Mean nearest-neighbour distance and surface energy: films with (110) faces

Here are 8 films with (110) faces. The mean nearest-neighbour distance and surface energy in each row come from PET-OMat-S calculations run in UPET 0.3.1.

```
crystal,crystal structure,film,mean nearest-neighbour distance (Å),surface energy (J/m²)
Ta(110),bcc,13.9 Å,2.8114,2.2
TiTaCoRu(110),P4mm,6.5 Å,2.5850,2.1
WMoSi3Ge(110),P4mm,4.6 Å,2.5293,1.8
ZnCu4(110),I4/m,12.3 Å,2.5162,1.7
CdS(110),zinc blende,8.3 Å,2.5079,0.3
AlNi(110),CsCl type,10.2 Å,2.4637,1.6
CoCuAs4(110),P-1,11.6 Å,2.3577,0.3
VNiP(110),half-Heusler,5.7 Å,2.3064,1.3
```

The mean nearest-neighbour distance of ZnCu4(110) is 2.5162 Å, that of CdS(110) 2.5079 Å, close to each other. Yet the surface energy is 1.7 J/m² for ZnCu4(110) and 0.3 J/m² for CdS(110). Crystals with a larger mean nearest-neighbour distance mostly have a higher surface energy too. Compare CdS(110) and VNiP(110). The mean nearest-neighbour distance of CdS(110) is larger, 2.5079 Å against 2.3064 Å, but its surface energy is lower: 0.3 J/m² against 1.3 J/m².